### Calculated mean nearest-neighbour distance and formation energy of crystals of four elements

Calculations with PBE in CP2K yield the mean nearest-neighbour distance and formation energy of the 13 crystals of four elements in the table. No calculation is needed for the mean atomic mass, which follows from the formula.

| crystal | mean nearest-neighbour distance (Å) | formation energy (eV/atom) | mean atomic mass (u) |
|---|---|---|---|
| GeSnSb4Se8 (P1) | 2.65 | -0.201 | 94 |
| Ta2Nb2AsP3 (Cm) | 2.55 | -0.904 | 89 |
| Ti2W2CN (Imm2) | 2.05 | -0.590 | 82 |
| PtGe3Se2S2 (Imm2) | 2.57 | -0.152 | 79 |
| GaIn5SbP5 (P3m1) | 2.57 | -0.217 | 77 |
| TaNbW2S8 (Cmm2) | 2.38 | -0.720 | 75 |
| GaIn5SbN5 (P3m1) | 2.20 | 0.077 | 70 |
| AlInSbN (R3m) | 2.18 | -0.004 | 69 |
| Au2SbAsO8 (C2) | 1.87 | -0.618 | 60 |
| Sr2ZrTiO6 (P4mm) | 2.10 | -3.204 | 41 |
| Ca2CuAsO4 (P4/mmm) | 2.14 | -1.714 | 35 |
| Si2GeSnO8 (I-4m2) | 1.71 | -1.785 | 31 |
| MgZrAl2O6 (P4/mmm) | 1.97 | -2.669 | 27 |

The mean nearest-neighbour distance and the mean atomic mass tend to increase together across the table. A counterexample is GaIn5SbN5, whose mean nearest-neighbour distance of 2.20 Å is larger than the 2.05 Å of Ti2W2CN, while its mean atomic mass, 70 u, is lower than the 82 u found for Ti2W2CN. The mean nearest-neighbour distance ranges from 1.71 Å for Si2GeSnO8 to 2.65 Å for GeSnSb4Se8.